## Results on mean nearest-neighbour distance, formation energy and density for crystals of three elements

So far, 10 crystals of three elements have been calculated with PET-OMat-S in UPET, and their mean nearest-neighbour distance, formation energy and density are listed in the table. The mean atomic mass is not a calculated result but follows from the formula.

| crystal | structure | mean nearest-neighbour distance (Å) | mean atomic mass (u) | formation energy (eV/atom) | density (g/cm³) |
|---|---|---|---|---|---|
| Li6AsN | P-6m2 | 2.2089 | 16.3 | -0.44 | 2.2 |
| Mg14GaMo | Amm2 | 3.0170 | 31.6 | 0.08 | 2.5 |
| Al2B3N5 | C2 | 1.6485 | 15.6 | -1.09 | 3.4 |
| Ti2HC | R-3m | 2.1339 | 27.2 | -0.72 | 4.5 |
| Ti4MoC5 | R-3m | 2.1648 | 34.7 | -0.73 | 5.7 |
| Cr2TeSe | P-3m1 | 2.7583 | 77.6 | -0.14 | 6.0 |
| Mn3RuSe8 | R-3 | 2.4113 | 74.8 | -0.37 | 7.4 |
| CoPdB2 | Pmn2_1 | 1.9907 | 46.7 | -0.15 | 8.5 |
| PdPt7Se8 | Pm | 2.4594 | 131.5 | -0.30 | 10.7 |
| CrWN2 | Pmma | 2.1043 | 66.0 | -0.38 | 11.8 |

The highest formation energy in the table belongs to Mg14GaMo, at 0.08 eV/atom, and the lowest to Al2B3N5, at -1.09 eV/atom. Looking across the table, formation energy and mean nearest-neighbour distance tend to rise together, although the trend is not strict.

For CoPdB2 and Li6AsN, things go the other way: CoPdB2 leads in formation energy with -0.15 eV/atom against -0.44 eV/atom, but its mean nearest-neighbour distance is smaller, at 1.9907 Å compared with 2.2089 Å. CrWN2 and Ti4MoC5 also go against the tendency. Although the formation energy of CrWN2 is higher (-0.38 eV/atom against -0.73 eV/atom), its mean nearest-neighbour distance of 2.1043 Å is smaller than the 2.1648 Å found for Ti4MoC5. Averaged over the 3 crystals that contain nitrogen, the formation energy is -0.64 eV/atom, compared with -0.33 eV/atom for all others.